**A table of band gaps for crystals that contain chlorine**

The table lists the band gaps of 15 crystals that contain chlorine, calculated with PBE0@PBE in GPAW. Geometries come from a separate, earlier relaxation with PBE. The mean atomic mass is not a calculated result but follows directly from the chemical formula.

```json
[
  {"crystal": "In2Tl2IBr2Cl", "structure": "P4mm", "mean atomic mass (u)": 120.1, "band gap (eV)": 2.8},
  {"crystal": "Cs2PtI3Cl3", "structure": "R3m", "mean atomic mass (u)": 105.3, "band gap (eV)": 2.7},
  {"crystal": "SnPbCl4", "structure": "R-3m", "mean atomic mass (u)": 78.0, "band gap (eV)": 4.7},
  {"crystal": "Cs2PbCl6", "structure": "Fm-3m", "mean atomic mass (u)": 76.2, "band gap (eV)": 3.3},
  {"crystal": "Cs2LaAgCl6", "structure": "Fm-3m", "mean atomic mass (u)": 72.5, "band gap (eV)": 6.0},
  {"crystal": "AgCl", "structure": "rock salt", "mean atomic mass (u)": 71.7, "band gap (eV)": 3.1},
  {"crystal": "Cs2InAgCl6", "structure": "Fm-3m", "mean atomic mass (u)": 70.1, "band gap (eV)": 3.2},
  {"crystal": "Rb2YAuCl6", "structure": "Fm-3m", "mean atomic mass (u)": 67.0, "band gap (eV)": 4.2},
  {"crystal": "Cs2NaLaCl6", "structure": "Fm-3m", "mean atomic mass (u)": 64.0, "band gap (eV)": 7.3},
  {"crystal": "Ba2HCl2F", "structure": "P-4m2", "mean atomic mass (u)": 60.9, "band gap (eV)": 5.8},
  {"crystal": "BaHCl", "structure": "P4/nmm", "mean atomic mass (u)": 57.9, "band gap (eV)": 5.3},
  {"crystal": "GaCdS2Cl", "structure": "P2/m", "mean atomic mass (u)": 56.3, "band gap (eV)": 2.2},
  {"crystal": "Y4PClO4", "structure": "P2/m", "mean atomic mass (u)": 48.6, "band gap (eV)": 2.9},
  {"crystal": "Na2SbH2Cl", "structure": "Pm", "mean atomic mass (u)": 34.2, "band gap (eV)": 1.9},
  {"crystal": "RbClO4", "structure": "F-43m", "mean atomic mass (u)": 30.8, "band gap (eV)": 7.8}
]
```

RbClO4 has the largest band gap in the table, at 7.8 eV, and Na2SbH2Cl the smallest, at 1.9 eV. Across the table, the mean atomic mass varies without evident dependence on the band gap.

Calculations of this kind do not show whether all of these crystals can be made, and some of them exist only on paper.